## Summary of band gap, lattice parameter a and lattice parameter b across crystals of space group I2_12_12_1

I've put the band gap, lattice parameter a and lattice parameter b of 8 crystals of space group I2_12_12_1 into the table below. The figures come from mBEEF calculations run in VASP 6.6.1.

| crystal | band gap (eV) | a (Å) | b (Å) |
|---|---|---|---|
| ZnGeSbP | 0.402 | 5.732 | 5.8081 |
| CdSiSbAs | 0.620 | 6.051 | 6.1803 |
| MgSiSbAs | 1.276 | 6.049 | 6.1859 |
| ZnSiAsP | 1.662 | 5.468 | 5.5009 |
| CdSiAsP | 1.748 | 5.755 | 5.8376 |
| CaSiAsP | 1.754 | 6.677 | 6.6975 |
| MgSiAsP | 1.862 | 5.744 | 5.8221 |
| LiGaSeS | 3.304 | 5.648 | 5.7496 |

CaSiAsP has the largest lattice parameter a in the table, at 6.677 Å, and ZnSiAsP the smallest, at 5.468 Å. The table suggests that the lattice parameter a tends to be larger in crystals whose lattice parameter b is larger, at least as a rule. Take MgSiSbAs and CdSiSbAs, which do not fit: the lattice parameter b of MgSiSbAs is larger (6.1859 Å, against 6.1803 Å for CdSiSbAs), whilst its lattice parameter a is smaller (6.049 Å, against 6.051 Å).